Formation energy, mean nearest-neighbour distance, density and net spin moment per atom of crystals that contain manganese

In this section we compare 19 crystals that contain manganese. With r2SCAN in the unnamed code, we calculate their formation energy, mean nearest-neighbour distance, density and net spin moment per atom, which the table lists.

```
crystal                formation energy (eV/atom)  mean nearest-neighbour distance (Å)  density (g/cm³)  net moment per atom (μB)
MnPt3 (Cu3Au type)                        -0.5215                                 2.76            17.79                       1.2
MnPdO2 (R-3m)                             -1.4283                                 1.99             6.95                       1.0
MnBiO3 (R3)                               -1.6510                                 2.01             8.42                       0.2
MnF2 (P4_2/mnm)                           -2.9083                                 2.09             3.96                       0.0
Mn2GaAgTe4 (I-42m)                        -0.4536                                 2.69             5.29                       1.2
Mn3Ge2Sn (P6/mmm)                         -0.0766                                 2.54             7.34                       1.1
Mn2AuPd (Pmmm)                            -0.4248                                 2.75            11.09                       0.0
SrMnSeO6 (P312)                           -1.8285                                 1.89             4.68                       0.3
MnZnNiRh (Pmmm)                           -0.3618                                 2.55             9.10                       1.1
Mn2Fe2Ni7Pt5 (P2)                         -0.3153                                 2.56            13.08                       1.4
MnCuSb (I-4m2)                            -0.1371                                 2.63             7.09                       0.0
SrMnF6 (Fm-3m)                            -3.2936                                 1.88             2.86                       0.4
MnCo3 (Cu3Au type)                        -0.0018                                 2.55             8.19                       2.3
Mn2SiGe (P2_1)                            -0.1816                                 2.37             6.91                       1.1
K6MnCl8 (Fm-3m)                           -2.1198                                 2.86             2.00                       0.3
MnPd3 (Cu3Au type)                        -0.3744                                 2.76            10.46                       1.2
MnZn6O8 (Fm-3m)                           -1.6423                                 2.02             6.26                       0.2
TiMnF6 (R-3)                              -3.4237                                 1.90             3.26                       0.6
Li2MnFeAs2O8 (Pmc2_1)                     -1.7508                                 1.81             4.22                       0.6
```

The highest formation energy we find is that of MnCo3, -0.0018 eV/atom, and the lowest formation energy is that of TiMnF6, -3.4237 eV/atom. The formation energy and the density mostly rise together: a higher formation energy usually comes with a higher density. Mn3Ge2Sn does not follow this trend. Its formation energy is higher than that of MnPt3 (-0.0766 eV/atom against -0.5215 eV/atom), but its density is lower (7.34 g/cm³ against 17.79 g/cm³). MnCuSb and Mn2AuPd also break the trend. The formation energy of MnCuSb is higher (-0.1371 eV/atom versus -0.4248 eV/atom), yet MnCuSb has a lower density, 7.09 g/cm³ against 11.09 g/cm³. Taking the 3 crystals that contain fluorine as one group, we obtain a mean formation energy of -3.2085 eV/atom. The other crystals give -0.8293 eV/atom.